For 9 point defects in crystals that contain phosphorus, the change in volume per atom and distance to the site's neighbours given here were computed at the PET-OMat-S level using UPET.

```
crystal,crystal structure,defect,change in volume (%),mean distance to neighbours (Å)
ZnGeP2,I-42d,25% Au,1.246,2.414
MnNiP,P-62m,"Se-doped, cell of 27 atoms",2.749,2.512
GaIn4P5,R3m,20% Si,1.957,2.571
AlGa3As3P,Amm2,8.33% Cd,1.227,2.598
TaGaP,P-62m,16.7% As,2.241,2.702
InP,wurtzite,25% Ge,3.290,2.704
Al4As3P,Amm2,"Te-doped, cell of 32 atoms",2.222,2.709
GdP,rock salt,25% S,-1.733,2.853
Na2PS3,C2/m,"K-doped, cell of 36 atoms",2.985,3.101
```

No clear relation between the distance to the site's neighbours and the change in volume per atom is apparent in this table.